Computed minimum optical phonon frequency, density, lattice parameter c and shear modulus of crystals of space group Pmn2_1 that contain nitrogen

This table gives the minimum optical phonon frequency, density, lattice parameter c and shear modulus of 8 crystals of space group Pmn2_1 that contain nitrogen. Every value was computed with PET-OMat-S using UPET.

```
crystal  min. optical phonon at Γ (cm⁻¹)  density (g/cm³)  c (Å)  shear modulus (GPa)
Al2PN                                101              2.8   5.56                 61.6
ZrTiN                                 91              5.9   5.18                106.5
FeCoN                                120              7.8   4.54                101.9
VMo2N3                               145              8.2   4.90                182.1
RuAsN                                149              8.2   4.73                135.1
TiWN                                 123             11.2   4.73                126.8
Ta2VN3                               127             12.3   5.01                219.4
VW2N3                                100             13.0   4.91                182.4
```

Crystals with a higher shear modulus mostly have a higher density as well, though not without exceptions. Consider VMo2N3 and TiWN. Although the shear modulus of VMo2N3 is higher (182.1 GPa against 126.8 GPa), its density is lower: 8.2 g/cm³ against 11.2 g/cm³.

VW2N3 has the highest density in the table, at 13.0 g/cm³, and Al2PN the lowest, at 2.8 g/cm³. Similar shear modulus need not mean similar density: VMo2N3 (182.1 GPa, 8.2 g/cm³) and VW2N3 (182.4 GPa, 13.0 g/cm³) show this.